### Calculated elastic constant C13 and density of states near the Fermi level of crystals of space group P3m1

For 10 crystals of space group P3m1, the following table gives the elastic constant C13 and density of states near the Fermi level. All values were calculated with PBEsol, using VASP.

| crystal | C13 (GPa) | DOS within 0.2 eV of the Fermi level (states/eV per atom) |
|---|---|---|
| SrCd2SbP | 29.6 | 0.034 |
| AlGaCO | 95.4 | 0.083 |
| ZrHfCO | 116.5 | 0.240 |
| In3NiPd | 66.7 | 0.307 |
| ZrMoN | 142.7 | 0.315 |
| TaMo2CN2 | 217.3 | 0.324 |
| TiMoN | 158.9 | 0.398 |
| TaNb2CN2 | 135.3 | 0.398 |
| Ta3VN2 | 208.7 | 0.450 |
| TaWGe | 158.5 | 0.574 |

The elastic constant C13 ranges from 29.6 GPa for SrCd2SbP to 217.3 GPa for TaMo2CN2. There is a tendency for density of states near the Fermi level and elastic constant C13 to go together: a higher density of states near the Fermi level generally comes with a higher elastic constant C13. Not every pair fits, however. For TaWGe and TaMo2CN2 the density of states near the Fermi level is 0.574 states/eV per atom and 0.324 states/eV per atom, and the elastic constant C13 is 158.5 GPa and 217.3 GPa, so the higher density of states near the Fermi level here goes with the lower elastic constant C13. The mean elastic constant C13 is 172.6 GPa for the 5 crystals that contain nitrogen and 93.3 GPa for the rest of the table.